**Results for crystals that contain oxygen: band gaps**

We calculated the band gaps of 11 crystals that contain oxygen with M06-SX, using VASP 6.6.1. The results are collected in the table. We did not relax the structures again. They had been relaxed earlier with HSE06. We did not compute the mean atomic mass. It was obtained from the chemical formula.

```
crystal,structure,mean atomic mass (u),band gap (eV)
MgO,wurtzite,20.15,5.49
LuScAs2O8,I-4m2,41.48,6.63
AgNbO3,P4mm,49.75,3.45
Ag2HgSiTe3O,Cm,105.40,1.16
Na2CO3,P6_3/mmc,17.66,5.31
LuScTa2O8,I-4m2,59.15,6.28
InCuSi2O6,R3,33.05,2.94
LuScV2O8,I-4m2,37.48,5.04
LuScNb2O8,I-4m2,44.48,6.00
Ca6SiSnO2,Fm-3m,41.93,0.48
ZnO,wurtzite,40.69,2.72
```

Of the crystals in the table, LuScAs2O8 had the largest band gap (6.63 eV) and Ca6SiSnO2 the smallest band gap (0.48 eV). Across the table, the mean atomic mass gave no clear indication of the band gap. Averaged over the 3 crystals that contain silicon, the band gap was 1.53 eV. For the remaining crystals the mean was 5.12 eV.

It was not shown by these calculations that all the crystals can be made. Some of them are only on paper.